Calculated product of resistivity and mean free path and Drude plasma energy of 11 crystals of two elements (LDA, FLEUR MaX-R8.1). Structures were relaxed beforehand with PBEsol. Mean atomic masses follow from the formulas, not from the calculations.

```
crystal           resistivity × mean free path (×10⁻¹⁶ Ω m²)  Drude plasma energy (eV)  mean atomic mass (u)
ScRu (CsCl type)                                         6.3                      7.55                  73.0
TaMo (CsCl type)                                         6.6                      8.24                 138.4
WMo (CsCl type)                                          6.8                      7.82                 139.9
ScPt (CsCl type)                                         7.1                      7.29                 120.0
AgPt (P4/mmm)                                            8.2                      6.93                 151.5
LiAg (R-3m)                                              8.8                      7.74                  57.4
MgAg (CsCl type)                                         9.1                      8.53                  66.1
ZnNi (P4/mmm)                                            9.6                      6.44                  62.0
LaZn (CsCl type)                                        10.8                      5.06                 102.1
AlCo (CsCl type)                                        16.5                      4.11                  43.0
AlRh (CsCl type)                                        16.9                      4.93                  64.9
```

Crystals with a higher Drude plasma energy mostly have a smaller product of resistivity and mean free path. Compared with ScRu, MgAg has the higher Drude plasma energy (8.53 eV against 7.55 eV), yet its product of resistivity and mean free path of 9.1 ×10⁻¹⁶ Ω m² is larger than the 6.3 ×10⁻¹⁶ Ω m² of ScRu. Of all entries, AlRh has the largest product of resistivity and mean free path and ScRu the smallest product of resistivity and mean free path, at 16.9 ×10⁻¹⁶ Ω m² and 6.3 ×10⁻¹⁶ Ω m².